This table collects calculated mean nearest-neighbour distance and surface energy for 9 films that contain palladium, obtained with SevenNet-0 in SevenNet.

\begin{tabular}{lrrrr}
\hline
crystal & crystal structure & film & mean nearest-neighbour distance (Å) & surface energy (J/m²) \\
\hline
AlPd2(010) & Pnma & 6.2 Å & 2.537 & 1.43 \\
MnFeNiPd(110) & P4mm & 7.6 Å & 2.488 & 1.21 \\
PdPtSi2(100) & Pmn2\_1 & 3.5 Å & 2.398 & 1.07 \\
NiPdSi2(001) & P2\_1/m & 11.7 Å & 2.317 & 1.02 \\
ScPdSb(110) & half-Heusler & 8.9 Å & 2.686 & 0.94 \\
LaPd3(111) & Cu3Au type & 4.9 Å & 2.904 & 0.94 \\
Mg3Pd(111) & Cu3Au type & 4.8 Å & 2.889 & 0.82 \\
Ag2PdO2(010) & Immm & 9.0 Å & 2.157 & 0.53 \\
BaPd2BiSb(010) & Pmm2 & 12.2 Å & 2.856 & 0.43 \\
\hline
\end{tabular}

For these crystals, knowing the mean nearest-neighbour distance says little about the surface energy. LaPd3(111) has the largest mean nearest-neighbour distance in the table, 2.904 Å, and Ag2PdO2(010) has the smallest, 2.157 Å.